The table below lists the net spin moment per atom and degree of spin polarisation near the Fermi level of 10 crystals of space group Cmmm, calculated with vdW-DF-C09 in SIESTA. The crystal structures used in these calculations had previously been relaxed with PBEsol. Mean atomic masses are included for reference. They follow from the formula and are not outputs of the calculations.

```
crystal,net moment per atom (μB),mean atomic mass (u),degree of spin polarisation (%)
VSnO4,0.167,38.94,100.0
CoCu3,0.357,62.39,51.4
CoAg3,0.414,95.64,65.4
TaCrO4,0.500,49.49,97.4
CoRh3,0.537,91.92,33.2
MnNi5Pt2,0.844,92.32,38.0
Co2NiPt,1.093,92.91,66.8
MnCo2Ni5,1.109,58.28,32.4
MnFe2Ni5,1.362,57.51,9.8
Fe7Ni,1.978,56.20,19.9
```

Of the crystals in the table, VSnO4 has the highest degree of spin polarisation near the Fermi level at 100.0 %, and MnFe2Ni5 the lowest at 9.8 %. As a rule, the crystals whose degree of spin polarisation near the Fermi level is higher are those whose net spin moment per atom is smaller. The tendency is not without exceptions. The tendency does not hold for TaCrO4 and CoCu3: with 97.4 % the degree of spin polarisation near the Fermi level of TaCrO4 is higher than the 51.4 % of CoCu3, while the net spin moment per atom of TaCrO4, 0.500 μB, is larger than that of CoCu3, 0.357 μB. The mean degree of spin polarisation near the Fermi level is 33.4 % for the 5 crystals that contain nickel and 69.5 % for all other crystals in the table.